Single layers compared by effective electron mass, ionisation energy, electron affinity and effective hole mass

We calculated the effective electron mass, ionisation energy, electron affinity and effective hole mass of 11 single layers with PBEsol, using GPAW, and collect the values below.

```json
[
  {"crystal": "CaH2O2", "electron mass (mₑ)": 0.745, "ionisation energy (eV)": 4.87, "electron affinity (eV)": 1.1, "hole mass (mₑ)": 1.3},
  {"crystal": "Hf4TeSe3S4", "electron mass (mₑ)": 0.524, "ionisation energy (eV)": 5.45, "electron affinity (eV)": 5.1, "hole mass (mₑ)": 0.2},
  {"crystal": "GeSnO2", "electron mass (mₑ)": 0.511, "ionisation energy (eV)": 5.52, "electron affinity (eV)": 3.0, "hole mass (mₑ)": 1.3},
  {"crystal": "InI3", "electron mass (mₑ)": 1.082, "ionisation energy (eV)": 6.31, "electron affinity (eV)": 4.5, "hole mass (mₑ)": 0.6},
  {"crystal": "Zr2TiSnS8", "electron mass (mₑ)": 0.394, "ionisation energy (eV)": 6.33, "electron affinity (eV)": 5.7, "hole mass (mₑ)": 0.3},
  {"crystal": "TiSn3S8", "electron mass (mₑ)": 0.415, "ionisation energy (eV)": 6.40, "electron affinity (eV)": 6.0, "hole mass (mₑ)": 0.3},
  {"crystal": "ZrSn2S6", "electron mass (mₑ)": 0.622, "ionisation energy (eV)": 6.58, "electron affinity (eV)": 5.7, "hole mass (mₑ)": 0.3},
  {"crystal": "NbAgCl6", "electron mass (mₑ)": 1.711, "ionisation energy (eV)": 6.60, "electron affinity (eV)": 5.3, "hole mass (mₑ)": 1.5},
  {"crystal": "Mg2Br3Cl", "electron mass (mₑ)": 0.357, "ionisation energy (eV)": 6.65, "electron affinity (eV)": 3.2, "hole mass (mₑ)": 0.7},
  {"crystal": "ZrHfO4", "electron mass (mₑ)": 1.403, "ionisation energy (eV)": 7.90, "electron affinity (eV)": 3.4, "hole mass (mₑ)": 1.7},
  {"crystal": "Zr2HfSnO8", "electron mass (mₑ)": 0.391, "ionisation energy (eV)": 7.99, "electron affinity (eV)": 5.2, "hole mass (mₑ)": 2.1}
]
```

The effective hole mass and the effective electron mass show no clear relation in this table. Of all entries, NbAgCl6 has the largest effective electron mass, 1.711 mₑ, and Mg2Br3Cl the smallest, 0.357 mₑ.